## Crystals of space group R-3m: effective hole mass, density, band gap and maximum atomic spin moment

Here we look at 7 crystals of space group R-3m. For each of them the table gives the effective hole mass, density, band gap and maximum atomic spin moment, calculated with PBEsol in VASP.

```
crystal   hole mass (mₑ)  density (g/cm³)  band gap (eV)  max. spin moment of an atom (μB)
LiGdSe2              0.5              5.9           1.02                               6.8
ZnNi3O4              1.4              7.0           0.68                               1.3
Sr3Mn2O8             2.1              4.7           0.91                               1.6
NaCrO2               3.9              4.4           1.17                               2.8
MnS                  0.2              4.5           0.35                               4.0
MnSe                 0.2              6.0           0.30                               4.1
CrAgS2               2.2              5.0           0.61                               2.8
```

If we compare the band gap with the effective hole mass, we see a general tendency for a larger band gap to come with a larger effective hole mass. LiGdSe2 and CrAgS2 are one example that goes against this tendency. LiGdSe2 has the larger band gap (1.02 eV against 0.61 eV), but its effective hole mass is smaller: 0.5 mₑ against 2.2 mₑ. The mean effective hole mass is 2.5 mₑ for the 3 crystals that contain oxygen, and 0.8 mₑ for those that do not.

Band gaps calculated with PBEsol are usually smaller than measured ones.